Let me start with what is in the table: 17 point defects in crystals that contain indium and their maximum gap near the Fermi level and maximum atomic spin moment, each value from a VASP 6.6.1 calculation with PBE0. For the structures, we used ones already relaxed with PBE, a separate method from the one used here.

```
crystal        crystal structure                                                               defect  max. gap near the Fermi level (eV)  max. spin moment of an atom (μB)
AlInAsP                     P3m1                                            S-doped, cell of 36 atoms                                 0.9                             0.038
In2SbAs                    P-4m2                                    As interstitial, cell of 33 atoms                                 1.1                             0.056
InP                        I-4m2  Pb-doped, −0.5% biaxial strain in the (001) plane, cell of 32 atoms                                 0.5                             0.062
Ga3In2P5                      Cm                                                             11.1% Pb                                 0.9                             0.079
In2SbP                      P3m1            P-on-In antisite (next to 1 P and 3 Sb), cell of 36 atoms                                 0.4                             0.102
AlIn2As2P                     Cm                                   Al-on-P antisite, cell of 36 atoms                                 1.2                             0.153
Al4InAs2P3                   R3m                                           Ge-doped, cell of 30 atoms                                 1.7                             0.168
AlGa2In3As3P3               P31m                                   In-on-P antisite, cell of 36 atoms                                 0.9                             0.250
AlGaInP3                      Cm                                         Ga vacancy, cell of 35 atoms                                 1.4                             0.274
AlInCdO4                     R3m                                           Ag-doped, cell of 28 atoms                                 1.2                             0.283
InCuO2                  P6_3/mmc                                         In vacancy, cell of 31 atoms                                 0.8                             0.303
AlInS3                       R-3                                         In vacancy, cell of 29 atoms                                 1.5                             0.405
GaInN2                      P3m1                           In vacancy (site 2 of 3), cell of 35 atoms                                 1.1                             0.553
AlIn2N3                   Cmc2_1                                         Al vacancy, cell of 23 atoms                                 1.8                             0.558
In2O3                       R-3c                                         In vacancy, cell of 29 atoms                                 1.2                             0.567
GaIn3N4                     P3m1                                         Ga vacancy, cell of 31 atoms                                 1.7                             0.587
AlInO3                  P6_3/mmc                                         Al vacancy, cell of 29 atoms                                 2.6                             0.645
```

Nothing in the table has a maximum gap near the Fermi level above that of the Al vacancy in AlInO3, 2.6 eV, or below that of the P-on-In antisite in In2SbP, 0.4 eV. Broadly, crystals with a larger maximum gap near the Fermi level also have a larger maximum atomic spin moment, though not every pair follows this.

Not every pair fits. With 1.7 eV, Ge-doped Al4InAs2P3 has a larger maximum gap near the Fermi level than the In vacancy in GaInN2 (1.1 eV), and still its maximum atomic spin moment of 0.168 μB is smaller than that of the In vacancy in GaInN2, 0.553 μB. Averaging the maximum gap near the Fermi level over the 9 crystals that contain aluminium gives 1.5 eV. Over the others it gives 1.0 eV.